Crystals that contain antimony: computed formation energy and density

In the following table, 15 crystals that contain antimony are compared by their formation energy and density, each value calculated with PET-OMAD-S in UPET.

| crystal | structure | formation energy (eV/atom) | density (g/cm³) |
|---|---|---|---|
| Li2AgSb | F-43m | -0.4711 | 5.8 |
| AlGaInBiSb4 | Ama2 | 0.0477 | 5.6 |
| Al4GaIn5Sb8As2 | C2 | -0.1162 | 5.1 |
| AlIn5Sb4N2 | Pm | 0.1046 | 6.0 |
| LaRu3SiSb | P-6m2 | -0.4137 | 9.1 |
| KZnSb | P6_3mc | -0.2845 | 3.7 |
| GaInBiSb | R3m | -0.0011 | 6.5 |
| Ga3InSb3As | P3m1 | -0.1088 | 5.6 |
| ScGeSbS4 | I-4m2 | -0.7910 | 4.1 |
| Cu4BiSb3S8 | Pm | -0.3036 | 5.6 |
| AlSb2As3 | I-4m2 | 0.1627 | 4.9 |
| Ta5SbAs3 | Cm | -0.4700 | 12.4 |
| Zn2SnPbSb2As2 | Ama2 | 0.0124 | 6.2 |
| Al3Ga2SbAs2P2 | Cm | -0.3481 | 4.0 |
| Ga5SbN4 | I-4m2 | -0.3326 | 6.1 |

Of all the entries, AlSb2As3 reaches the highest formation energy and ScGeSbS4 the lowest formation energy, at 0.1627 eV/atom and -0.7910 eV/atom respectively. No clear relation between formation energy and density appears in this table. Taken on their own, the 5 crystals that contain indium give a mean formation energy of -0.0148 eV/atom, against -0.3240 eV/atom for the rest. For Li2AgSb, the formation energy is -0.4711 eV/atom and the density is 5.8 g/cm³. For Ta5SbAs3, the formation energy is nearly the same at -0.4700 eV/atom, while the density is clearly different at 12.4 g/cm³.